This table contains calculated values of the minimum direct gap and electronic permittivity for 12 crystals of three elements. The calculations were made with r2SCAN+D3(BJ) in the unnamed plane-wave code. The crystal structures were relaxed with r2SCAN before these calculations.

| crystal | structure | minimum direct gap (eV) | electronic relative permittivity |
|---|---|---|---|
| Ca4ClF7 | Pm | 6.6 | 2.3 |
| ScAl3O6 | R-3 | 5.8 | 3.3 |
| Al3GaO6 | R-3 | 5.8 | 3.2 |
| ThHf2O6 | C2/m | 5.7 | 4.0 |
| Mg4ClF7 | Pm | 5.1 | 2.0 |
| LaNbO4 | I4_1/a | 4.8 | 4.3 |
| LiNbO3 | R3c | 4.1 | 4.9 |
| Cs3NbO8 | I-42m | 3.5 | 2.8 |
| Rb3NbO8 | I-42m | 3.5 | 2.7 |
| K3NbO8 | I-42m | 3.4 | 2.7 |
| ZnGeO3 | R-3 | 3.4 | 4.0 |
| Na3NbO8 | I-42m | 3.2 | 2.8 |

The minimum direct gap and the electronic permittivity do not appear to be related in any clear way here. The highest electronic permittivity in the table is found for LiNbO3 (4.9), the lowest for Mg4ClF7 (2.0).